# Table of lattice parameter a and density of states near the Fermi level for crystals of space group Pm-3

PBE calculations in GPAW give the lattice parameter a and density of states near the Fermi level shown below for 12 crystals of space group Pm-3. The mean atomic mass is not a calculated result but follows from the formula.

| crystal | a (Å) | DOS within 0.2 eV of the Fermi level (states/eV per atom) | mean atomic mass (u) |
|---|---|---|---|
| Mn6AlSi | 4.49 | 1.4 | 48 |
| AlMo6Sn | 5.05 | 0.6 | 90 |
| InMo6As | 5.03 | 0.5 | 96 |
| Hf6GaPb | 5.57 | 1.0 | 168 |
| AlInMo6 | 5.04 | 0.5 | 90 |
| Ta6SnPb | 5.35 | 1.1 | 176 |
| Nb6GaPb | 5.27 | 1.5 | 104 |
| V6RuGe | 4.77 | 0.9 | 60 |
| AlMo6Si | 4.94 | 0.5 | 79 |
| V6AlP | 4.73 | 1.4 | 45 |
| AlMo6Ge | 4.96 | 0.5 | 84 |
| V6GaPb | 4.92 | 1.6 | 73 |

A larger lattice parameter a mostly goes with a higher mean atomic mass. Compared with InMo6As, AlMo6Sn has a larger lattice parameter a (5.05 Å, 5.03 Å) and still a lower mean atomic mass (90 u, 96 u). Down the group, the lattice parameter a rises at each step: AlMo6Si 4.94 Å, AlMo6Ge 4.96 Å, AlMo6Sn 5.05 Å.